Calculated densities of states near the Fermi level of crystals that contain rhenium

For 9 crystals that contain rhenium, the densities of states near the Fermi level have been calculated with LDA, using FLEUR. The results are collected in the table below. Structural relaxation had been carried out in advance with rVV10, and the resulting geometries were used as given. The mean atomic mass is included for reference. It is obtained from the formula and does not depend on the calculations.

| crystal | mean atomic mass (u) | DOS within 0.2 eV of the Fermi level (states/eV per atom) |
|---|---|---|
| ReSnS4 (P-6m2) | 72.2 | 0.39 |
| CrReS4 (P-6m2) | 61.1 | 0.61 |
| ReMoS4 (P-6m2) | 68.4 | 0.66 |
| ReSnSe2S2 (P-3m1) | 87.8 | 0.73 |
| TaReTeSe3 (P3m1) | 121.9 | 0.81 |
| Re2TeS3 (P3m1) | 99.4 | 0.86 |
| RePBr (P-6m2) | 99.0 | 0.90 |
| ReSbBr (P-6m2) | 129.3 | 1.10 |
| ReTeSe (P-3m1) | 130.9 | 1.13 |

A higher density of states near the Fermi level is, for the most part, accompanied by a higher mean atomic mass. One departure from the trend concerns RePBr and TaReTeSe3. With a density of states near the Fermi level of 0.90 states/eV per atom, RePBr lies above TaReTeSe3 at 0.81 states/eV per atom, but its mean atomic mass, 99.0 u, is lower than that of TaReTeSe3, 121.9 u. Of the crystals in the table, ReTeSe has the highest density of states near the Fermi level, at 1.13 states/eV per atom, and ReSnS4 the lowest, at 0.39 states/eV per atom.